Films with (10-10) faces, computed surface energy and mean nearest-neighbour distance

Below are surface energy and mean nearest-neighbour distance of 11 films with (10-10) faces. The values come from EAM calculations run in LAMMPS.

| crystal | crystal structure | film | surface energy (J/m²) | mean nearest-neighbour distance (Å) |
|---|---|---|---|---|
| Ni2Pd(10-10) | CdI2 type | 4.6 Å | 1.7 | 2.46 |
| Ni(10-10) | hcp | 6.5 Å | 1.9 | 2.48 |
| Cu5W(10-10) | P6_322 | 11.6 Å | 2.0 | 2.49 |
| Cu(10-10) | hcp | 13.1 Å | 1.3 | 2.53 |
| NiCu2Ag(10-10) | P-3m1 | 6.9 Å | 1.2 | 2.53 |
| AuPt(10-10) | R-3m | 4.1 Å | 1.6 | 2.66 |
| Re(10-10) | hcp | 11.9 Å | 2.4 | 2.71 |
| AgAu(10-10) | R-3m | 5.1 Å | 1.0 | 2.72 |
| TiAl(10-10) | P-3m1 | 5.1 Å | 1.1 | 2.76 |
| Ag(10-10) | hcp | 14.9 Å | 0.7 | 2.87 |
| Mg5Pb(10-10) | P-62m | 14.5 Å | 0.5 | 3.19 |

Crystals with a larger mean nearest-neighbour distance mostly have a lower surface energy. Re(10-10) and Ni2Pd(10-10) go against this tendency. Re(10-10) has the larger mean nearest-neighbour distance (2.71 Å against 2.46 Å), yet its surface energy is higher: 2.4 J/m² against 1.7 J/m².